11 crystals of space group Pmm2 were calculated with PBEsol in VASP. The table gives their mean nearest-neighbour distance, density and formation energy. Mean atomic mass comes from the formula, not from the calculations.

| crystal | mean nearest-neighbour distance (Å) | density (g/cm³) | formation energy (eV/atom) | mean atomic mass (u) |
|---|---|---|---|---|
| ZrV2SnH2 | 2.02 | 7.23 | −0.182 | 52 |
| Al6Co2Ni3Cu | 2.46 | 6.12 | −0.586 | 43 |
| In3Ag3BiSb | 2.91 | 8.83 | 0.075 | 125 |
| Al6As4PN | 2.24 | 3.52 | −0.501 | 42 |
| Ba2NbBiO6 | 2.13 | 6.43 | −2.459 | 67 |
| TiNbAl2Co4 | 2.47 | 7.13 | −0.285 | 54 |
| CoNi2Cu2Rh | 2.46 | 9.92 | 0.098 | 68 |
| BaCaTi2O6 | 2.03 | 5.01 | −3.222 | 37 |
| PdPtTeSe | 2.49 | 8.87 | −0.218 | 127 |
| Ge3SnTeSe2S | 2.70 | 5.73 | −0.226 | 82 |
| Ga4BiSb3 | 2.66 | 6.04 | −0.073 | 107 |

The formation energy is highest for CoNi2Cu2Rh at 0.098 eV/atom and lowest for BaCaTi2O6 at −3.222 eV/atom. Crystals with a higher mean atomic mass mostly have a higher formation energy as well. The trend breaks for PdPtTeSe and CoNi2Cu2Rh. Although the mean atomic mass of PdPtTeSe is higher, at 127 u against 68 u, its formation energy of −0.218 eV/atom is lower than the 0.098 eV/atom of CoNi2Cu2Rh. With mean atomic masses of 67 u and 68 u, Ba2NbBiO6 and CoNi2Cu2Rh are almost equal in mean atomic mass, while their formation energies of −2.459 eV/atom and 0.098 eV/atom differ clearly.

The calculations leave open whether all of these crystals can be made. A few exist only on paper.